### Formation energy and mean nearest-neighbour distance of crystals of space group Fm-3m

Table entries give the formation energy and mean nearest-neighbour distance for 13 crystals of space group Fm-3m. These values come from SevenNet-l3i5 calculations carried out in SevenNet. The mean atomic mass is not a calculated result. It follows directly from the chemical formula.

| crystal | formation energy (eV/atom) | mean atomic mass (u) | mean nearest-neighbour distance (Å) |
|---|---|---|---|
| NaRePb2O6 | -1.387 | 71.96 | 2.14 |
| K2CuSbCl6 | -1.245 | 47.62 | 2.75 |
| InPb2BiO6 | -1.005 | 83.42 | 2.29 |
| TiRh7 | -0.330 | 96.03 | 2.72 |
| Ba2ZrPbO6 | -2.474 | 66.91 | 2.30 |
| Sr2ZrSnO6 | -2.709 | 48.12 | 2.24 |
| Sr2HfTiO6 | -3.249 | 49.76 | 2.16 |
| Cs2TlBiBr6 | -1.324 | 115.86 | 3.19 |
| Sr2AlBiO6 | -2.226 | 50.72 | 2.13 |
| Ca6SiSnO2 | -1.546 | 41.93 | 2.59 |
| La2ScAlO6 | -3.339 | 44.58 | 2.08 |
| La2TiFeS6 | -1.390 | 57.39 | 2.47 |
| Gd2TiAlO6 | -3.113 | 48.53 | 2.04 |

The mean nearest-neighbour distance ranges from 2.04 Å for Gd2TiAlO6 to 3.19 Å for Cs2TlBiBr6. A larger mean nearest-neighbour distance usually goes together with a higher formation energy in this table. Ba2ZrPbO6 and NaRePb2O6 run against this tendency. Ba2ZrPbO6 has the larger mean nearest-neighbour distance (2.30 Å against 2.14 Å), yet its formation energy is lower (-2.474 eV/atom against -1.387 eV/atom). Ca6SiSnO2 and InPb2BiO6 form a second exception. Ca6SiSnO2 has the larger mean nearest-neighbour distance of the two, at 2.59 Å against 2.29 Å. Its formation energy, however, is lower than that of InPb2BiO6, at -1.546 eV/atom against -1.005 eV/atom. NaRePb2O6 and Sr2HfTiO6 have nearly the same mean nearest-neighbour distance, at 2.14 Å and 2.16 Å. Their formation energies, however, differ clearly: -1.387 eV/atom and -3.249 eV/atom.